# Formation energy, bulk modulus, lattice parameter a and maximum zone-centre phonon frequency without LO shift in crystals of the CsCl type, calculated values

Values of formation energy, bulk modulus, lattice parameter a and maximum zone-centre phonon frequency without LO shift for 12 crystals of the CsCl type. They were calculated in GPAW 26.7.0 with PBEsol.

```
crystal  formation energy (eV/atom)  bulk modulus (GPa)  a (Å)  max. phonon at Γ, no LO shift (cm⁻¹)
TaCu                          0.191              205.02  3.087                                152.87
NbCu                          0.190              185.65  3.089                                161.56
MnFe                          0.090              271.37  2.784                                264.64
LiMg                         -0.063               26.47  3.418                                324.76
HfZn                         -0.219              128.97  3.258                                168.93
LaAg                         -0.225               58.28  3.756                                103.53
LiIn                         -0.309               37.87  3.339                                307.10
InRh                         -0.443              174.17  3.193                                179.02
AlRu                         -0.615              219.08  2.980                                322.82
HfRu                         -0.759              214.22  3.210                                171.71
LuAu                         -0.877              107.97  3.481                                 91.26
AlPt                         -0.925              200.31  3.065                                225.53
```

The formation energy of TaCu is 0.191 eV/atom, the highest here. The formation energy of AlPt is -0.925 eV/atom, the lowest here. Formation energy says little about lattice parameter a in this set. No clear pattern shows.